## Maximum atomic spin moment, maximum gap near the Fermi level, substitution energy and distance to the site's neighbours for a set of tungsten-doped crystals

Calculations with r2SCAN, carried out in the unnamed plane-wave code, provide the maximum atomic spin moment, maximum gap near the Fermi level, substitution energy and distance to the site's neighbours of the 6 tungsten-doped crystals listed in the table below.

```
crystal	crystal structure	defect	max. spin moment of an atom (μB)	max. gap near the Fermi level (eV)	substitution energy (eV)	mean distance to neighbours (Å)
LaVO4	P2_1/c	W-doped, cell of 24 atoms	0.702	2.974	2.538	1.8051
Cu2ZnSnS4	I-42m	W-doped, cell of 40 atoms	1.111	0.207	1.021	2.3140
GaP	zinc blende	W-doped, cell of 32 atoms	0.545	0.554	3.108	2.3432
ZnSnP2	I-42d	W-doped, cell of 32 atoms	1.045	0.398	1.687	2.3676
MgSe	zinc blende	W-doped, cell of 54 atoms	2.502	1.515	6.366	2.5786
PbTe	rock salt	W-doped, cell of 32 atoms	2.652	0.369	4.144	2.9123
```

In most cases, a larger distance to the site's neighbours is accompanied by a larger maximum atomic spin moment. W-doped GaP departs from this tendency: its distance to the site's neighbours is larger than that of W-doped LaVO4 (2.3432 Å against 1.8051 Å), yet its maximum atomic spin moment is smaller (0.545 μB against 0.702 μB). The maximum atomic spin moment ranges from 0.545 μB for W-doped GaP to 2.652 μB for W-doped PbTe.